Calculated density, elastic constant C33 and elastic constant C44 of crystals of space group P-4m2

The density, elastic constant C33 and elastic constant C44 given here for 6 crystals of space group P-4m2 are calculated values, obtained with PBE+D4 in CP2K. The mean atomic mass listed in the table is obtained from the formula alone.

```
crystal    density (g/cm³)  C33 (GPa)  mean atomic mass (u)  C44 (GPa)
ZnHgS2                6.06      85.82                 82.52      29.76
In4SbAsP2             5.18      76.74                 89.74      33.63
Zn2SeS                4.74      95.26                 60.45      41.25
Al4BiSb3              4.72      76.86                 85.27      37.01
Al2SbAs               4.01      93.98                 62.66      44.83
Al2SbP                3.52     101.33                 51.67      47.17
```

The elastic constant C33 ranges from 76.74 GPa for In4SbAsP2 to 101.33 GPa for Al2SbP. Without exception, the sequence of the crystals by elastic constant C33 runs opposite to that by mean atomic mass.